### Crystals of three elements: minimum direct gaps

Below are 11 crystals of three elements. The columns give their minimum direct gaps. These values come from WC calculations in GPAW 26.7.0. The geometry of each crystal was first relaxed with PBEsol. Mean atomic mass is taken from the formula. It is not part of the computed results.

```
crystal  structure  mean atomic mass (u)  minimum direct gap (eV)
SrHfO3      I4/mcm                  62.8                      4.1
YTaO4         C2/c                  55.6                      4.1
Ti2GeO6         C2                  29.4                      3.9
Al3InN4      Pm-3m                  31.5                      3.3
Na3NbS4      P-43m                  36.3                      3.0
Ge2OF2    P4_2/nmc                  39.9                      2.7
Hf3SnO8      P-4m2                  65.2                      2.6
Hf3TiO8       Immm                  59.3                      2.6
AlGa5N6       P31m                  38.3                      2.3
SiSn3O8       P2/m                  42.7                      1.4
AlIn3N4       P3m1                  53.4                      0.3
```

No clear link between the minimum direct gap and the mean atomic mass appears in this table. Consider the 3 crystals that contain nitrogen. On average their minimum direct gap is 2.0 eV. The other crystals average 3.0 eV.